Maximum atomic spin moment and gap between filled and empty levels for point defects in crystals that contain indium

Below you will find 7 point defects in crystals that contain indium. Their maximum atomic spin moment and gap between filled and empty levels were computed with HSE06+D3(BJ) in VASP. We did not relax the structures with the same method. They had already been relaxed with PBEsol.

| crystal | crystal structure | defect | max. spin moment of an atom (μB) | gap between filled and empty levels (eV) |
|---|---|---|---|---|
| InS | – | I-doped, sheet, cell of 36 atoms | 0.0 | 0.00 |
| GaInN2 | P3m1 | In vacancy (site 1 of 2), cell of 31 atoms | 0.5 | 0.44 |
| InAgO2 | R-3m | 14.3% Mg | 0.1 | 0.00 |
| Ga2In2TeSe3 | – | 8.33% As, sheet | 0.2 | 0.31 |
| AlGaInP3 | P3m1 | Si-doped, cell of 36 atoms | 0.1 | 0.00 |
| InTe | – | In vacancy, sheet, cell of 35 atoms | 0.1 | 0.11 |
| GaIn3N4 | P3m1 | In vacancy (site 1 of 3), cell of 31 atoms | 0.6 | 0.93 |

Taking only the 4 crystals that contain gallium, the mean gap between filled and empty levels comes to 0.42 eV. The rest of the table gives 0.04 eV. If you compare pairs of crystals, the one with the larger maximum atomic spin moment mostly also has the larger gap between filled and empty levels.